Calculated elastic constant C12 and lattice parameter c of crystals of space group P-42m

This table contains 8 crystals of space group P-42m together with their elastic constant C12 and lattice parameter c, each calculated with PET-OMAD-S+D3(BJ) as implemented in UPET. It cannot be concluded from these calculations that all of the crystals can be made. Some have not been realized outside computation.

| crystal | C12 (GPa) | c (Å) |
|---|---|---|
| In4SbAs2P | 46 | 6.0699 |
| Ga4SbAs2P | 51 | 5.6513 |
| Y2GaInN4 | 127 | 4.8358 |
| ScAl2InN4 | 139 | 4.6999 |
| YAl2GaN4 | 149 | 4.6457 |
| YScAl2N4 | 148 | 4.6108 |
| ScAl2GaN4 | 148 | 4.5290 |
| GaInB2N4 | 175 | 4.4174 |

Crystals with a larger lattice parameter c tend to have a lower elastic constant C12, although not without exception. YAl2GaN4 and ScAl2GaN4 do not follow this trend. YAl2GaN4 has the larger lattice parameter c (4.6457 Å against 4.5290 Å), but its elastic constant C12 is higher (149 GPa against 148 GPa). The mean elastic constant C12 is 146 GPa over the 4 entries that contain aluminium and 100 GPa over all other entries.